Computed band gaps of crystals that contain magnesium

The following band gaps of 12 crystals that contain magnesium were calculated with VASP at the r2SCANh level. Structures used here come from an earlier relaxation with PBEsol. The mean atomic mass needs no calculation of the crystal and is derived from the formula alone.

\begin{tabular}{lrrr}
\hline
crystal & structure & mean atomic mass (u) & band gap (eV) \\
\hline
SrMgHfPbO6 & Pmm2 & 59.36 & 2.55 \\
MgGeN2 & I-42d & 31.24 & 3.85 \\
MgCd2Se2S & Cmc2\_1 & 73.19 & 2.60 \\
Mg2Hg2SeS3 & P3m1 & 78.12 & 1.06 \\
MgScS2I & I-4m2 & 52.06 & 3.08 \\
MgTe & zinc blende & 75.95 & 3.62 \\
Ca2MgO3 & Immm & 25.41 & 5.68 \\
MgF2 & rutile & 20.77 & 9.02 \\
Mg3Zn4CdO8 & Pm & 35.93 & 2.22 \\
BaMg2P2 & P-3m1 & 49.58 & 1.98 \\
Mg5Cd2Hg3TeSeS8 & Pm & 70.56 & 1.33 \\
MgPb2Se2S & Cmc2\_1 & 104.78 & 1.77 \\
\hline
\end{tabular}

A higher mean atomic mass generally goes with a smaller band gap across these crystals. Compare MgTe with BaMg2P2: the mean atomic mass is 75.95 u against 49.58 u, while the band gap is 3.62 eV against 1.98 eV, so the band gap of MgTe is larger despite its higher mean atomic mass.